### Computed mean nearest-neighbour distance and effective hole mass across crystals of four elements

For 14 crystals of four elements, we calculated the mean nearest-neighbour distance and effective hole mass with LDA+U as implemented in SIESTA 5.4.2. The mean atomic mass follows from the formula alone and does not come from the calculations.

\begin{tabular}{lrrrr}
\hline
crystal & structure & mean atomic mass (u) & mean nearest-neighbour distance (Å) & hole mass (mₑ) \\
\hline
Mg2TiSnO6 & R3 & 31.12 & 1.983 & 1.775 \\
Ca3Ti2SnO9 & Cmmm & 31.91 & 2.052 & 1.166 \\
TiSiSn2O8 & P-1 & 36.78 & 1.868 & 1.664 \\
BaCaTiO4 & I4mm & 41.32 & 2.098 & 1.361 \\
Sr3Ti2SnO9 & Cmmm & 41.42 & 2.098 & 1.143 \\
ZrGeSn2O8 & Cmm2 & 44.11 & 1.973 & 1.608 \\
ZrTiSn2O6 & P4mm & 47.25 & 2.009 & 0.463 \\
NbVBi2O8 & I-4m2 & 57.48 & 1.880 & 0.713 \\
Ta3NbN4O4 & Cm & 62.98 & 1.933 & 1.018 \\
BaTiPbO4 & I4mm & 65.20 & 2.151 & 0.699 \\
Ti2SnPb3O9 & P4mm & 65.34 & 2.070 & 0.604 \\
TiSnPb2O6 & P4mm & 67.70 & 2.055 & 0.668 \\
BaAgSF & P4/nmm & 74.06 & 2.606 & 0.721 \\
TiPbBi2O6 & R3 & 76.90 & 2.092 & 0.907 \\
\hline
\end{tabular}

Mg2TiSnO6 shows the largest effective hole mass, 1.775 mₑ. At the other end, ZrTiSn2O6 has the smallest effective hole mass, 0.463 mₑ. The effective hole mass mostly decreases as the mean atomic mass increases, so a higher mean atomic mass usually means a smaller effective hole mass. The tendency does not hold for TiPbBi2O6 and ZrTiSn2O6. Although TiPbBi2O6 has a higher mean atomic mass, 76.90 u compared with 47.25 u, its effective hole mass of 0.907 mₑ is larger than the 0.463 mₑ of ZrTiSn2O6. For the 4 crystals that contain lead, the mean effective hole mass is 0.720 mₑ. The remaining crystals average 1.163 mₑ.